# Volume per atom and formation energy across crystals of two elements

Below are volume per atom and formation energy of 10 crystals of two elements. None of the values is measured. They were computed in VASP 6.6.1 with optB88-vdW.

| crystal | structure | volume per atom (Å³) | formation energy (eV/atom) |
|---|---|---|---|
| Th2Ag | I4/mcm | 28.1 | -0.100 |
| HfSe2 | P6_3/mmc | 25.5 | -1.200 |
| HfS2 | CdI2 type | 22.4 | -1.798 |
| Hf3Cu | Cu3Au type | 19.3 | 0.065 |
| InAg5 | P-62m | 18.3 | -0.022 |
| ZrZn2 | cubic Laves | 16.8 | -0.275 |
| TaSi | Cmmm | 16.0 | -0.134 |
| W2Mo | I4/mmm | 16.0 | -0.005 |
| NbZn2 | cubic Laves | 15.0 | -0.138 |
| GaIr | R-3m | 14.8 | -0.238 |

Th2Ag has the largest volume per atom in the table: 28.1 Å³. GaIr has the smallest: 14.8 Å³. Knowing the formation energy of a crystal here says little about its volume per atom. The 3 crystals that contain hafnium have a mean volume per atom of 22.4 Å³. The others average 17.9 Å³.